I calculated the formation energy and mean nearest-neighbour distance for 9 crystals that contain nitrogen with SevenNet-0, using SevenNet, and list the results below.

| crystal | structure | formation energy (eV/atom) | mean nearest-neighbour distance (Å) |
|---|---|---|---|
| Sc4N3F3 | C2 | -2.53 | 2.09 |
| Hf2TiN2O | I4/mmm | -1.98 | 2.18 |
| Sc2AlGaN4 | P2/m | -1.26 | 2.12 |
| TiVWN3 | P3m1 | -0.95 | 2.10 |
| TaMoN | P4/nmm | -0.84 | 2.21 |
| Li2TaNb3In2N8 | C222 | -0.61 | 2.17 |
| ScGa2InN4 | P2/m | -0.42 | 2.20 |
| Fe4N | Pm-3m | -0.04 | 2.00 |
| Ge2SnN4 | R3m | 0.09 | 2.00 |

There is no evident tendency linking formation energy and mean nearest-neighbour distance among these entries.